We calculated the density and volume per atom of 9 crystals that contain niobium with PW91, using VASP 6.6.1. The table collects the results. Mean atomic mass is given for reference. It is determined by the formula, not computed.

```
crystal,density (g/cm³),mean atomic mass (u),volume per atom (Å³)
Nb3Ir (Pm-3n),11.20,117.7,17.5
NbBi (I4_1md),10.65,150.9,23.5
Nb3Ga (Pm-3n),8.32,87.1,17.4
Nb6AlGa (Pm-3),7.79,81.8,17.4
Nb3Al (Pm-3n),7.24,76.4,17.5
Ba3SrNb2O9 (P-3m1),5.71,55.3,16.1
K2TaNbO6 (Imm2),5.57,44.8,13.3
NbSi2 (P6_222),5.54,49.7,14.9
NbAlO4 (P2_1/c),5.29,30.6,9.6
```

Crystals with a larger volume per atom mostly have a higher mean atomic mass too. Compare Nb3Al and Nb3Ga. The volume per atom of Nb3Al is larger, 17.5 Å³ against 17.4 Å³, but its mean atomic mass is lower: 76.4 u against 87.1 u. The 3 crystals that contain oxygen have a mean volume per atom of 13.0 Å³. The others average 18.0 Å³. The volume per atom ranges from 9.6 Å³ for NbAlO4 up to 23.5 Å³ for NbBi.